Below are r2SCAN values of maximum atomic spin moments for 7 crystals of space group P2_1, obtained with VASP 6.6.1. The calculations use structures previously relaxed with PBE. Unlike the other columns, the mean atomic mass is fixed by the formula alone.

| crystal | mean atomic mass (u) | max. spin moment of an atom (μB) |
|---|---|---|
| Fe2BSb | 61.1 | 2.6 |
| MnPtSiGe | 87.7 | 2.6 |
| FePtGe2 | 99.0 | 2.4 |
| GaFe2P | 53.1 | 1.7 |
| Fe2SiGe | 53.1 | 1.6 |
| CoRuSi2 | 54.0 | 1.0 |
| HfVO4 | 48.9 | 1.0 |

Where the maximum atomic spin moment is larger, the mean atomic mass is usually higher too. Compared with FePtGe2, Fe2BSb has a larger maximum atomic spin moment, 2.6 μB against 2.4 μB, but a lower mean atomic mass, 61.1 u against 99.0 u. A mean maximum atomic spin moment of 2.2 μB holds for the 3 crystals that contain germanium, compared with 1.6 μB for the others.